**Crystals of space group P4/mmm that contain platinum: formation energy and density**

Each row is one of 13 crystals of space group P4/mmm that contain platinum. The columns give formation energy and density. Every value was calculated with PBEsol, using VASP.

```
crystal     formation energy (eV/atom)  density (g/cm³)
Ga2Pt8Te                        -0.335           17.241
In2Pt8Te                        -0.300           17.185
InPt5Si                         -0.549           16.918
Al2Pt8Te                        -0.533           16.551
LaZnPt2                         -0.670           13.262
LuCd2Pt                         -0.514           12.557
Mn2Pd5Pt                        -0.209           12.155
Ni4Cu5Pt                         0.048           10.956
Fe3Co4Pt                        -0.015           10.845
Al6NiPtRh4                      -0.984            8.721
Mg2ZnPt                         -0.468            7.912
Co2PtRuSi8                      -0.516            6.390
Al9Ni2Pt                        -0.298            5.409
```

At the top of the formation energy range is Ni4Cu5Pt, with 0.048 eV/atom. At the bottom is Al6NiPtRh4, with -0.984 eV/atom. In this set, the formation energy does not follow the density in any clear way.